What follows is a table of 17 aluminium-doped crystals together with their distance to the site's neighbours and substitution energy, each value calculated with MACE-MPA-0+D3(BJ) in MACE 0.3.16.

```
crystal	crystal structure	defect	mean distance to neighbours (Å)	substitution energy (eV)
Si3Ge3N8	R3	Al-doped, cell of 28 atoms	1.8489	-1.87
Si5SnC6	Cm	Al-doped, cell of 24 atoms	2.0117	0.50
ZrSe2	CdI2 type	Al-doped, cell of 27 atoms	2.5914	2.67
Te6Br2O11	Cmcm	Al-doped, cell of 38 atoms	1.7841	-2.46
ZnO	rock salt	Al-doped, cell of 32 atoms	1.9666	-2.65
SnSb2Te4	–	Al-doped, sheet, cell of 28 atoms	2.8925	0.10
GeSnS4	I4_1/a	Al-doped, cell of 60 atoms	2.2551	-1.39
MgZnO2	P3m1	Al-doped, cell of 32 atoms	1.8052	-2.75
HfSiC2	P3m1	Al-doped, cell of 32 atoms	2.0954	0.77
CdTe	P3_121	Al-doped, cell of 24 atoms	2.6934	0.23
MgSiO3	Imm2	Al-doped, cell of 30 atoms	1.8921	0.32
MgZnTe2	R3m	Al-doped, cell of 28 atoms	2.6612	0.34
ZnCdTe2	P3m1	Al-doped, cell of 32 atoms	2.6514	0.18
ZnCdO2	P3m1	Al-doped, cell of 32 atoms	1.8273	-3.35
GaIn3TeSe3	P3m1	Al-doped, cell of 32 atoms	2.5473	-0.15
Mg3ZnO4	P4/mmm	Al-doped, cell of 32 atoms	1.9492	-1.50
ZnF2	rutile	Al-doped, cell of 24 atoms	1.8601	-3.49
```

Comparing the columns shows that a higher substitution energy mostly accompanies a larger distance to the site's neighbours, even if the pattern has exceptions. The comparison between Al-doped SnSb2Te4 and Al-doped HfSiC2 departs from this pattern, since Al-doped SnSb2Te4 has the larger distance to the site's neighbours, 2.8925 Å against 2.0954 Å, while its substitution energy is lower, 0.10 eV against 0.77 eV. For the 6 entries that contain tellurium, the distance to the site's neighbours averages 2.5383 Å, compared with 2.0094 Å for all other entries.